Crystals that contain zinc compared by band gap and effective hole mass

The table below gives the band gap and effective hole mass of 15 crystals that contain zinc, calculated with GLLB-SC in GPAW. The crystal structures were relaxed beforehand with a different method, PBEsol.

```
crystal       structure  band gap (eV)  hole mass (mₑ)
MgZn5Te2S4         P3m1          0.922             0.4
ZnCdTeSe           Pmm2          1.370             0.2
Zn2Cd2Te2SeS       P3m1          1.446             0.3
Zn2Cd4SeS5         P3m1          1.755             0.5
ZnSiCS              R3m          2.001             0.5
ZnCdSiTe4          Ama2          2.322             0.4
ZnBeTeSe           P3m1          2.325             0.3
Mg3ZnCd2Te6          Cm          2.385             0.3
Zn3Cd3SeS5           Cm          2.575             0.4
Ca2Zn2SeS3         P3m1          2.844             0.5
Zn2GaInO5      P6_3/mmc          3.140             2.2
CaZn3S4            P3m1          3.555             0.7
Ba2ZnWO6          Fm-3m          5.054             0.9
LiNbZnO4         P4_122          5.225             2.7
Zn3P2O8          P2_1/c          6.431             2.4
```

The largest band gap in the table belongs to Zn3P2O8, at 6.431 eV, and the smallest to MgZn5Te2S4, at 0.922 eV. A larger effective hole mass usually goes with a larger band gap in this table. This is a tendency, and it has exceptions.

The tendency does not hold everywhere. Take Zn2Cd4SeS5 and Mg3ZnCd2Te6: Zn2Cd4SeS5 has the larger effective hole mass, 0.5 mₑ against 0.3 mₑ, but its band gap of 1.755 eV is smaller than the 2.385 eV of Mg3ZnCd2Te6. Averaged over the 4 crystals that contain oxygen, the band gap is 4.963 eV, compared with 2.136 eV for the remaining ones.